Films with (100) faces: mean nearest-neighbour distance and ionisation energy

These are my PBE results from CP2K for 15 films with (100) faces, listing the mean nearest-neighbour distance and ionisation energy of each.

| crystal | crystal structure | film | mean nearest-neighbour distance (Å) | ionisation energy (eV) |
|---|---|---|---|---|
| PdIrSi2(100) | Pmn2_1 | 7.0 Å | 2.3649 | 4.7 |
| ZrO2(100) | P4_2/nmc | 5.4 Å | 2.0627 | 5.0 |
| Al6AsP4N(100) | – | 8 Å, N at the surface | 2.2040 | 5.3 |
| LaTaO4(100) | I-4m2 | 8.0 Å | 1.9959 | 5.8 |
| AlIn2Cu3O6(100) | – | 14 Å, O at the surface | 1.8990 | 5.9 |
| Zr3Ti2O10(100) | – | 9 Å, Ti at the surface | 1.9783 | 6.0 |
| HfO2(100) | P4_2/nmc | 7.2 Å | 2.0015 | 6.0 |
| TiO2(100) | C2/m | 11.6 Å | 1.8582 | 6.1 |
| K5Br2Cl3(100) | C2/m | 19.9 Å | 3.1427 | 6.2 |
| ZnSnO3(100) | C2/m | 12.6 Å | 1.9893 | 6.2 |
| ZrHfO4(100) | Pmmn | 3.6 Å | 1.9852 | 6.3 |
| HfTiO4(100) | I-4m2 | 5.8 Å | 1.8978 | 6.8 |
| KAlClF3(100) | – | 7 Å, Cl at the surface | 1.9609 | 7.7 |
| GeO2(100) | P4_12_12 | 5.0 Å | 1.7772 | 8.4 |
| SiO2(100) | Pna2_1 | 5.1 Å | 1.6276 | 8.6 |

Of all the entries, K5Br2Cl3(100) comes out with the largest mean nearest-neighbour distance (3.1427 Å), while the smallest mean nearest-neighbour distance belongs to SiO2(100) (1.6276 Å). Crystals with a larger mean nearest-neighbour distance mostly have a lower ionisation energy, though not in every case. I'd point to K5Br2Cl3(100) and LaTaO4(100) as one exception. The mean nearest-neighbour distance is 3.1427 Å for K5Br2Cl3(100) and 1.9959 Å for LaTaO4(100), while the ionisation energy is 6.2 eV for K5Br2Cl3(100) and 5.8 eV for LaTaO4(100), so the ionisation energy of K5Br2Cl3(100) is higher despite its larger mean nearest-neighbour distance. ZnSnO3(100) and AlIn2Cu3O6(100) break the trend as well. ZnSnO3(100) has the larger mean nearest-neighbour distance of the two (1.9893 Å vs. 1.8990 Å), but its ionisation energy of 6.2 eV is higher than the 5.9 eV I get for AlIn2Cu3O6(100). I find almost equal mean nearest-neighbour distance values for Zr3Ti2O10(100) and KAlClF3(100), 1.9783 Å and 1.9609 Å, but a clear gap in the ionisation energy, 6.0 eV against 7.7 eV.